**Crystals that contain boron: calculated refractive index at 589 nm with excitons and exciton binding energy**

Calculations with VASP 6.6.1 at the HSE06+BSE level yielded the refractive index at 589 nm with excitons and exciton binding energy reported below for 7 crystals that contain boron. Prior to these calculations, all structures were relaxed with r2SCAN.

```
crystal,structure,"refractive index at 589 nm, with excitons",binding energy of the lowest direct exciton (eV)
AlBN2,Pmn2_1,2.20,0.342
AlBN2,Pmc2_1,2.21,0.388
AgBO2,I-42d,2.10,0.469
ScBO3,R-3c,1.98,0.849
SiBPN4,R3,2.03,0.852
NaBO2,I-42d,1.68,1.036
CuBC4N4,P-43m,1.96,1.561
```

Across the table, the refractive index at 589 nm with excitons generally runs opposite to the exciton binding energy: where the exciton binding energy is larger, the refractive index at 589 nm with excitons is usually lower. This trend does not hold for every pair, however. Of AlBN2 (Pmc2_1) and AlBN2 (Pmn2_1), AlBN2 (Pmc2_1) has the larger exciton binding energy (0.388 eV against 0.342 eV), yet its refractive index at 589 nm with excitons (2.21) is higher than that of AlBN2 (Pmn2_1) (2.20). Averaged over the 3 crystals that contain oxygen, the refractive index at 589 nm with excitons is 1.92, compared with 2.10 for the others.